Crystals that contain tantalum: formation energy and product of resistivity and mean free path

For this table we took 9 crystals that contain tantalum and ran PBEsol calculations in the unnamed code to get their formation energy and product of resistivity and mean free path.

```json
[
  {"crystal": "TaMoSi", "structure": "Fmmm", "formation energy (eV/atom)": -0.4577, "resistivity × mean free path (×10⁻¹⁶ Ω m²)": 10.4},
  {"crystal": "TaSiGe", "structure": "F222", "formation energy (eV/atom)": -0.3856, "resistivity × mean free path (×10⁻¹⁶ Ω m²)": 16.8},
  {"crystal": "TaN", "structure": "zinc blende", "formation energy (eV/atom)": -0.7867, "resistivity × mean free path (×10⁻¹⁶ Ω m²)": 8.8},
  {"crystal": "TaCo3", "structure": "Cu3Au type", "formation energy (eV/atom)": -0.2757, "resistivity × mean free path (×10⁻¹⁶ Ω m²)": 9.5},
  {"crystal": "TiTaRuW", "structure": "F-43m", "formation energy (eV/atom)": -0.1289, "resistivity × mean free path (×10⁻¹⁶ Ω m²)": 11.6},
  {"crystal": "TaAs", "structure": "WC type", "formation energy (eV/atom)": -0.6093, "resistivity × mean free path (×10⁻¹⁶ Ω m²)": 64.4},
  {"crystal": "Ta2RuW", "structure": "Heusler", "formation energy (eV/atom)": -0.2692, "resistivity × mean free path (×10⁻¹⁶ Ω m²)": 20.1},
  {"crystal": "TaWC2", "structure": "Imm2", "formation energy (eV/atom)": -0.2497, "resistivity × mean free path (×10⁻¹⁶ Ω m²)": 9.9},
  {"crystal": "TaAl3Ag2", "structure": "P4mm", "formation energy (eV/atom)": -0.0338, "resistivity × mean free path (×10⁻¹⁶ Ω m²)": 12.4}
]
```

Between product of resistivity and mean free path and formation energy we found no clear relation in this table. The largest product of resistivity and mean free path in the table belonged to TaAs (64.4 ×10⁻¹⁶ Ω m²), and the smallest product of resistivity and mean free path belonged to TaN (8.8 ×10⁻¹⁶ Ω m²).